## Crystals of three elements: volume per atom, density of states near the Fermi level and formation energy

Calculated values of volume per atom, density of states near the Fermi level and formation energy for 12 crystals of three elements are collected in the table. The calculations used r2SCAN+SOC in the unnamed plane-wave code. Only the formula is needed for the mean atomic mass, so this column is not a calculated result.

| crystal | structure | volume per atom (Å³) | DOS within 0.2 eV of the Fermi level (states/eV per atom) | mean atomic mass (u) | formation energy (eV/atom) |
|---|---|---|---|---|---|
| TaVN2 | Pmm2 | 9.71 | 0.07 | 64.98 | -1.288 |
| Li2BC2 | I4/mmm | 9.75 | 0.26 | 9.74 | 0.678 |
| Ti3VC4 | I4/mmm | 9.79 | 0.30 | 30.32 | -0.928 |
| ZrTi2C3 | Immm | 11.17 | 0.13 | 37.17 | -0.979 |
| LuTaN2 | P6_3/mmc | 11.53 | 0.01 | 95.98 | -1.725 |
| Zn3GaN | Pm-3m | 14.15 | 0.42 | 55.97 | 0.366 |
| PdPtSi | P-62m | 14.39 | 0.17 | 109.86 | -0.713 |
| TiZnAg2 | Heusler | 16.06 | 0.47 | 82.25 | 0.013 |
| Hf2AlC | R-3m | 16.48 | 0.26 | 98.99 | -0.763 |
| Mg2InN | R-3m | 16.93 | 0.24 | 44.36 | -0.567 |
| La2CuPd | P4/mmm | 24.49 | 0.85 | 111.95 | -0.438 |
| La3Sb2S | P-3m1 | 31.87 | 0.36 | 115.39 | -1.815 |

Of the crystals in the table, La3Sb2S has the largest volume per atom, 31.87 Å³, and TaVN2 the smallest volume per atom, 9.71 Å³. On the whole, the crystals with a higher mean atomic mass are also those with a larger volume per atom, with some exceptions. Compare LuTaN2 with Mg2InN: LuTaN2 has the higher mean atomic mass, 95.98 u against 44.36 u, and still its volume per atom (11.53 Å³) is smaller than that of Mg2InN (16.93 Å³). Comparing TaVN2 with ZrTi2C3 gives a further exception: the mean atomic mass is higher for TaVN2 (64.98 u) than for ZrTi2C3 (37.17 u), but the volume per atom is smaller for TaVN2 (9.71 Å³) than for ZrTi2C3 (11.17 Å³). The mean atomic mass hardly separates PdPtSi (109.86 u) from La2CuPd (111.95 u). Their volume per atom, however, does: 14.39 Å³ for PdPtSi and 24.49 Å³ for La2CuPd.